# Distance to the site's neighbours, substitution energy and change in volume per atom computed for a set of phosphorus-doped crystals that contain sulfur

This table records the distance to the site's neighbours, substitution energy and change in volume per atom obtained for 7 phosphorus-doped crystals that contain sulfur. All values were calculated with PET-OMAD-S in UPET 0.3.1.

```json
[
  {"crystal": "Zn2Cd4Se3S3", "crystal structure": "P3m1", "defect": "P-doped, cell of 36 atoms", "mean distance to neighbours (Å)": 2.4574, "substitution energy (eV)": 2.04, "change in volume (%)": 0.140},
  {"crystal": "MoSn3S8", "crystal structure": "R-3m", "defect": "P-doped, cell of 24 atoms", "mean distance to neighbours (Å)": 2.6106, "substitution energy (eV)": 1.41, "change in volume (%)": -0.789},
  {"crystal": "Cu3AsS4", "crystal structure": "Pmn2_1", "defect": "P-doped, cell of 32 atoms", "mean distance to neighbours (Å)": 2.2341, "substitution energy (eV)": 0.75, "change in volume (%)": 0.057},
  {"crystal": "Zn4Cd2Te3S3", "crystal structure": "Cm", "defect": "P-doped, cell of 36 atoms", "mean distance to neighbours (Å)": 2.3282, "substitution energy (eV)": 0.68, "change in volume (%)": -1.941},
  {"crystal": "Cu2GeSe2S", "crystal structure": "Cmc2_1", "defect": "P-doped, cell of 36 atoms", "mean distance to neighbours (Å)": 2.2576, "substitution energy (eV)": 0.30, "change in volume (%)": -0.232},
  {"crystal": "CuS2", "crystal structure": "Pa-3", "defect": "P-doped, cell of 24 atoms", "mean distance to neighbours (Å)": 2.0558, "substitution energy (eV)": 0.28, "change in volume (%)": -0.098},
  {"crystal": "MoCS", "crystal structure": "Cmc2_1", "defect": "P-doped, cell of 36 atoms", "mean distance to neighbours (Å)": 1.7496, "substitution energy (eV)": -0.58, "change in volume (%)": -0.099}
]
```

As a tendency, the substitution energy was higher for crystals with a larger distance to the site's neighbours. One exception was P-doped MoSn3S8: its distance to the site's neighbours was larger than that of P-doped Zn2Cd4Se3S3 (2.6106 Å against 2.4574 Å), yet its substitution energy was lower (1.41 eV against 2.04 eV). The defects were neutral, and their energies were for atoms exchanged with the pure elements.